The table lists 12 point defects in crystals that contain ruthenium together with their change in volume per atom and distance to the site's neighbours. All values were calculated with PET-OMat-S in UPET.

```
crystal    crystal structure                                          defect  change in volume (%)  mean distance to neighbours (Å)
RuTe2                   Pnnm                      Ta-doped, cell of 24 atoms                  2.45                           2.7460
ScRu               CsCl type                      Mn-doped, cell of 32 atoms                 -1.41                           2.6676
Co3RuSi4                  R3                                          25% Al                  1.99                           2.6226
Hf2Ru2AsP                P-6                      Si-doped, cell of 36 atoms                 -0.27                           2.6508
TiTaCoRu                P4mm                                        12.5% Ni                 -0.03                           2.8569
TaAlRu2               P4/mmm                      Zn-doped, cell of 32 atoms                  0.04                           2.6909
Al2PtRu              Heusler                                        12.5% Ga                  0.46                           2.6324
SrRuO3                  Imma                                        8.33% Cl                  6.09                           2.3318
RuGeS                 Pmn2_1                                          25% Mn                 -1.37                           2.3848
CoRuSi                 P-62m                      Sb-doped, cell of 27 atoms                  2.87                           2.6389
RuP4                     P-1                      Co-doped, cell of 30 atoms                 -1.15                           2.3222
KLaRuO4                 I4mm  12.5% N, +3% biaxial strain in the (001) plane                  0.06                           1.8793
```

We find no clear trend connecting distance to the site's neighbours and change in volume per atom for these crystals. The distance to the site's neighbours alone does not fix the change in volume per atom. SrRuO3 with 8.33% Cl and Co-doped RuP4 have a similar distance to the site's neighbours, 2.3318 Å and 2.3222 Å, and still a clearly different change in volume per atom, 6.09 % and -1.15 %.